Here are elastic constant C33, mean nearest-neighbour distance and estimated Vickers hardness for 12 crystals of space group P3m1. Every value was calculated with PET-OMAD-S+D3(BJ), using UPET 0.3.1.

```
crystal     C33 (GPa)  mean nearest-neighbour distance (Å)  estimated Vickers hardness (GPa)
Ga5In3N8        329.1                                1.977                             10.87
AlGaIn4N6       283.5                                2.021                              8.98
Al5InP6         157.5                                2.358                              5.98
AlGaInP3        153.3                                2.366                              5.51
AlGaIn4P6       150.5                                2.431                              4.91
Al3SbP2         146.5                                2.391                              4.96
AlIn2P3         138.3                                2.429                              4.96
AlIn2AsP2       132.7                                2.468                              4.58
AlGaIn4As6      123.6                                2.520                              4.10
Al2SbAs         123.3                                2.505                              4.42
AlIn2As3        115.9                                2.518                              4.13
Ga2InSb3         96.2                                2.643                              3.46
```

Crystals with a higher elastic constant C33 mostly have a smaller mean nearest-neighbour distance, though not in every case. Against the tendency, AlGaIn4P6 and Al3SbP2 stand the other way round in mean nearest-neighbour distance: AlGaIn4P6 has the higher elastic constant C33 (150.5 GPa vs. 146.5 GPa), but a mean nearest-neighbour distance of 2.431 Å, which is larger than 2.391 Å.

Some of the crystals listed exist only on paper, and calculations of this kind do not settle whether all of them can be made.